Results for point defects in crystals that contain oxygen: substitution energy, distance to the site's neighbours and change in volume per atom

PET-OMat-S calculations in UPET 0.3.1 gave the substitution energy, distance to the site's neighbours and change in volume per atom listed here for 9 point defects in crystals that contain oxygen.

| crystal | crystal structure | defect | substitution energy (eV) | mean distance to neighbours (Å) | change in volume (%) |
|---|---|---|---|---|---|
| MgZnSn2O6 | R3 | Al-doped, cell of 40 atoms | -2.739 | 1.94 | -1.7 |
| ZrNbO4 | P-4m2 | Y-doped, cell of 24 atoms | -1.198 | 2.25 | 1.6 |
| NbGa2SbO8 | Cm | Sn-doped, cell of 48 atoms | 0.715 | 2.09 | 1.5 |
| Al2O3 | C2/m | Ga-doped, cell of 30 atoms | 2.948 | 1.85 | 0.9 |
| NaLaScNbO6 | C2/m | Ba-doped, cell of 40 atoms | 3.376 | 2.79 | 1.2 |
| SrTiO3 | I4/mcm | K-doped, cell of 40 atoms | 3.853 | 2.84 | 0.3 |
| SrTi2PbO6 | P4mm | Bi-doped, cell of 40 atoms | 4.296 | 2.84 | 3.1 |
| LaAlO3 | Imma | Zn-doped, cell of 40 atoms | 5.418 | 2.06 | 2.2 |
| AlAsN2O | Cc | Cd-doped, cell of 30 atoms | 5.471 | 2.17 | 3.6 |

The substitution energy ranged from -2.739 eV for Al-doped MgZnSn2O6 to 5.471 eV for Cd-doped AlAsN2O. On the whole, a larger change in volume per atom went with a higher substitution energy in this table.

Y-doped ZrNbO4 and K-doped SrTiO3 did not fit the tendency. Y-doped ZrNbO4 had the larger change in volume per atom, 1.6 % against 0.3 %, and still the lower substitution energy, -1.198 eV against 3.853 eV. The 3 crystals that contain aluminium had a mean substitution energy of 4.612 eV, the others one of 1.384 eV. The energies listed are for neutral defects, where atoms were exchanged with the pure elements.